# Crystals that contain selenium compared by elastic constant C11, band gap and elastic constant C12

This entry covers 10 crystals that contain selenium. Their elastic constant C11, band gap and elastic constant C12 come from PBE+D3(BJ) calculations run in GPAW. Keep in mind that the mean atomic mass comes straight from the formula, not from the calculations.

```
crystal,C11 (GPa),mean atomic mass (u),band gap (eV),C12 (GPa)
Ni2TeSe (P4mm),106.9,81.0,0.00,47.0
HfSiSe (P4/nmm),237.4,95.2,0.00,77.1
ZrTiSe2S2 (P3m1),119.3,60.2,0.00,23.9
CdSe (P3_221),43.8,95.7,0.46,7.4
PtTeSe (P3m1),176.4,133.9,0.00,60.0
HgSe (P3_221),49.0,139.8,0.55,16.0
TiSeS (P3m1),126.6,53.0,0.00,27.1
CdSe (zinc blende),61.1,95.7,0.58,45.6
GeSeS (P6_3mc),127.2,61.2,0.00,48.0
Ti2SeS3 (P3m1),137.8,45.1,0.00,27.8
```

Crystals with a higher elastic constant C11 mostly have a higher elastic constant C12 as well. ZrTiSe2S2 does not fit this tendency. Its elastic constant C11 is higher than that of CdSe (zinc blende) (119.3 GPa against 61.1 GPa), yet its elastic constant C12 is lower (23.9 GPa against 45.6 GPa). Likewise, TiSeS does not follow the pattern relative to Ni2TeSe. Its elastic constant C11 is higher (126.6 GPa, compared with 106.9 GPa for Ni2TeSe), and yet its elastic constant C12 of 27.1 GPa is lower than the value of 47.0 GPa for Ni2TeSe. HfSiSe has the highest elastic constant C12 in the table, at 77.1 GPa, and CdSe (P3_221) the lowest, at 7.4 GPa.